The distance to the site's neighbours and change in volume per atom of point defects in crystals that contain antimony

For 9 point defects in crystals that contain antimony we tabulate the distance to the site's neighbours and change in volume per atom. These are computed results, obtained with PET-OMat-S using UPET 0.3.1.

```
crystal,crystal structure,defect,mean distance to neighbours (Å),change in volume (%)
MnSbS2Br,C2/m,25% Cr,2.5581,0.46
AlInSbP,R3m,14.3% Ge,2.5702,-2.13
Al5SbAs4,R3m,"Ge-doped, cell of 40 atoms",2.5959,0.33
In6SbAs4P,R3,"Si-doped, cell of 24 atoms",2.5991,-0.42
CdSnSbP,R3m,"As-doped, cell of 28 atoms",2.6712,0.71
Al3InSb3As,R3m,"Cd-doped, cell of 32 atoms",2.7740,-0.46
Mg3SbAs,Pmm2,"Li-doped, cell of 30 atoms",3.0169,-1.16
Na3Sb,P6_3/mmc,"Cd-doped, cell of 24 atoms",3.2460,0.01
SrLiSb,Pnma,"Te-doped, cell of 24 atoms",3.3450,0.30
```

Across the table, the change in volume per atom does not follow the distance to the site's neighbours in any clear way. Of the crystals listed, Te-doped SrLiSb has the largest distance to the site's neighbours (3.3450 Å) and MnSbS2Br with 25% Cr the smallest (2.5581 Å). The crystals AlInSbP with 14.3% Ge and Si-doped In6SbAs4P have nearly the same distance to the site's neighbours (2.5702 Å and 2.5991 Å) but clearly different changes in volume per atom (−2.13 % and −0.42 %). If we separate out the 3 crystals that contain phosphorus, their mean distance to the site's neighbours comes to 2.6135 Å, compared with 2.9226 Å for the rest.